**Calculated shear modulus and transverse speed of sound of crystals that contain magnesium**

Using UPET 0.3.1 with PET-MAD-S 1.6, the shear modulus and transverse speed of sound were calculated for each of 12 crystals that contain magnesium, and the table records the results.

```
crystal              shear modulus (GPa)  transverse speed of sound (km/s)
K6MgTe4 (P6_3mc)                    6.87                             1.542
MgCd4Te3Se2 (I-4m2)                13.77                             1.616
MgAu (CsCl type)                   29.06                             1.670
Mg5Hg3SeS7 (P3m1)                  17.09                             1.979
MgZn3HgSe5 (R3m)                   22.47                             2.027
MgIn2SnAs4 (P1)                    22.94                             2.151
Mg2GaAgS4 (I-42m)                  20.30                             2.472
Mg3Se2S (Imm2)                     18.53                             2.528
Mg10AlIn3 (Cm)                     23.12                             2.668
Mg3Zn3SeS5 (P3m1)                  25.32                             2.791
Mg5Al2 (C2/m)                      24.78                             3.544
Mg3CdO4 (Pm-3m)                    94.46                             4.391
```

Crystals with a higher shear modulus mostly had a higher transverse speed of sound as well, though the tendency was not strict. For MgAu compared with Mg3Se2S, the tendency was reversed. The shear modulus was 29.06 GPa against 18.53 GPa, while the transverse speed of sound was 1.670 km/s against 2.528 km/s, so MgAu had the higher shear modulus and still the lower transverse speed of sound. In this set, the shear modulus ranged from 6.87 GPa for K6MgTe4 to 94.46 GPa for Mg3CdO4.